Here we look at 12 sulfur vacancies. For each of them the table gives the maximum shift of a host atom and outward shift of the neighbours, calculated with PET-OMat-S+D3(BJ) in UPET.

| crystal | crystal structure | defect | max. shift of a host atom (Å) | mean outward shift of neighbours (Å) |
|---|---|---|---|---|
| W4SeS7 | P3m1 | S vacancy (site 1 of 7), cell of 47 atoms | 0.04 | -0.03 |
| PtS2 | CdI2 type | S vacancy, cell of 26 atoms | 0.04 | -0.02 |
| ZrTi2S6 | P-3m1 | S vacancy (site 1 of 3), cell of 35 atoms | 0.04 | 0.04 |
| Hf3SeS5 | Cm | S vacancy (site 3 of 5), cell of 26 atoms | 0.27 | 0.26 |
| Hf3Se5S | P3m1 | S vacancy, cell of 62 atoms | 0.30 | 0.30 |
| ZrSn2S6 | C2/m | S vacancy (next to 2 Sn and 1 Zr), cell of 26 atoms | 0.51 | 0.12 |
| ZnS | R3m | S vacancy (site 4 of 7), cell of 41 atoms | 0.62 | -0.28 |
| ZrSnSeS3 | P3m1 | S vacancy (site 3 of 3), cell of 23 atoms | 0.72 | 0.01 |
| GaIn3Se3S | P3m1 | S vacancy, cell of 31 atoms | 0.82 | 0.30 |
| MgZn2CdS4 | P3m1 | S vacancy (next to 1 Cd and 3 Zn), cell of 31 atoms | 0.94 | -0.17 |
| Ga2TeS2 | I4_1md | S vacancy, cell of 29 atoms | 0.97 | 0.02 |
| GaTlSeS | P3m1 | S vacancy (next to 3 Tl), cell of 31 atoms | 1.03 | -0.20 |

Knowing the maximum shift of a host atom of a crystal here tells us little about its outward shift of the neighbours. On average, the maximum shift of a host atom is 0.94 Å for the 3 crystals that contain gallium and 0.39 Å for the rest.